**Films that contain nitrogen and their computed electron affinity, mean nearest-neighbour distance and band gap**

Here is what I got for 10 films that contain nitrogen. The table lists their electron affinity, mean nearest-neighbour distance and band gap, all calculated with r2SCAN in VASP.

| crystal | crystal structure | film | electron affinity (eV) | mean nearest-neighbour distance (Å) | band gap (eV) |
|---|---|---|---|---|---|
| InN(110) | zinc blende | 14.1 Å | 4.9 | 2.14 | 0.4 |
| Sc3AlN4(11-20) | R-3m | 7.8 Å | 2.9 | 2.08 | 0.6 |
| B2PN(11-20) | R3m | 8.7 Å | 4.4 | 1.63 | 0.6 |
| YSc2AlInN5(010) | Imm2 | 9.2 Å | 2.6 | 2.18 | 1.3 |
| Al2PN(11-20) | P3m1 | 8.6 Å | 3.7 | 1.97 | 1.6 |
| YScInN3(010) | Imm2 | 9.4 Å | 2.3 | 2.28 | 1.7 |
| ScAlN2(110) | P4/mmm | 6.4 Å | 2.0 | 2.06 | 1.7 |
| ScN(110) | zinc blende | 6.8 Å | 1.9 | 2.04 | 1.9 |
| ScGaN2(11-20) | P3m1 | 8.4 Å | 2.3 | 1.95 | 2.2 |
| CsCSN(100) | Pnma | 4.1 Å | 1.1 | 1.77 | 4.9 |

The band gap and the electron affinity run against each other fairly well: a larger band gap mostly means a smaller electron affinity, with some exceptions. One case that doesn't fit is ScGaN2(11-20) compared with ScAlN2(110). The band gap of ScGaN2(11-20) is 2.2 eV and that of ScAlN2(110) is 1.7 eV, but the electron affinity of ScGaN2(11-20) (2.3 eV) is larger than the 2.0 eV of ScAlN2(110). The electron affinity ranges from 1.1 eV for CsCSN(100) up to 4.9 eV for InN(110). Taking only the 6 crystals that contain scandium, the average electron affinity is 2.3 eV. The remaining crystals average 3.5 eV.